# Results: minimum direct gaps of crystals of space group Pmm2

For 6 crystals of space group Pmm2, we calculated the minimum direct gaps with AM05 in SIESTA, and the results are collected below. For the structures, we used geometries relaxed with PBE. The mean atomic mass depends only on the formula, so it is not an outcome of the calculations.

| crystal | mean atomic mass (u) | minimum direct gap (eV) |
|---|---|---|
| YSc2InN4 | 43.71 | 0.89 |
| Ba2ZrTiO6 | 50.97 | 2.68 |
| MgPbSeS | 85.63 | 0.49 |
| YAl2InN4 | 39.21 | 0.49 |
| ZrHf2TiO8 | 52.01 | 2.40 |
| Zr3HfO8 | 48.35 | 4.09 |

Of the crystals in the table, 3 contain oxygen. Their mean minimum direct gap is 3.06 eV, while that of the others is 0.62 eV. Knowing the minimum direct gap of a crystal in this table tells one little about its mean atomic mass.